Below are the density of states near the Fermi level, mean nearest-neighbour distance, work function and energy above the bulk of 13 single layers. All values come from r2SCAN+D3(BJ) calculations run in the unnamed code.

| crystal | DOS within 0.2 eV of the Fermi level (states/eV per atom) | mean nearest-neighbour distance (Å) | work function (eV) | energy above the bulk (J/m²) |
|---|---|---|---|---|
| Ca2CuBr2O2 | 0.114 | 2.38 | 5.49 | 0.320 |
| NbW2S6 | 0.304 | 2.41 | 5.94 | 0.485 |
| Nb2W2MoS10 | 0.331 | 2.41 | 5.99 | 0.484 |
| VSnS4 | 0.201 | 2.43 | 6.39 | 0.342 |
| NbS2 | 0.930 | 2.48 | 6.23 | 0.433 |
| NbSnS4 | 0.432 | 2.50 | 5.75 | 0.353 |
| TaMo3Se8 | 0.372 | 2.53 | 5.46 | 0.481 |
| V2Se | 0.794 | 2.54 | 4.06 | 0.752 |
| TiNbSe | 0.569 | 2.65 | 4.39 | 0.719 |
| ZrHfTe2Se2 | 0.108 | 2.74 | 5.00 | 0.337 |
| Zr2Te3Se | 0.145 | 2.82 | 5.00 | 0.357 |
| Ta5Te2 | 0.598 | 2.87 | 3.82 | 0.678 |
| YBr | 1.379 | 2.91 | 4.52 | 0.234 |

The largest work function in the table belongs to VSnS4 (6.39 eV), and the smallest to Ta5Te2 (3.82 eV). Broadly speaking, the crystals whose work function is larger are the ones whose mean nearest-neighbour distance is smaller. For NbS2 against Ca2CuBr2O2 it works the other way: the larger work function belongs to NbS2 (6.23 eV against 5.49 eV), but the mean nearest-neighbour distance of NbS2 is larger (2.48 Å against 2.38 Å). Among the 5 crystals that contain sulfur, the mean work function comes to 6.06 eV. The other crystals reach a mean of 4.72 eV.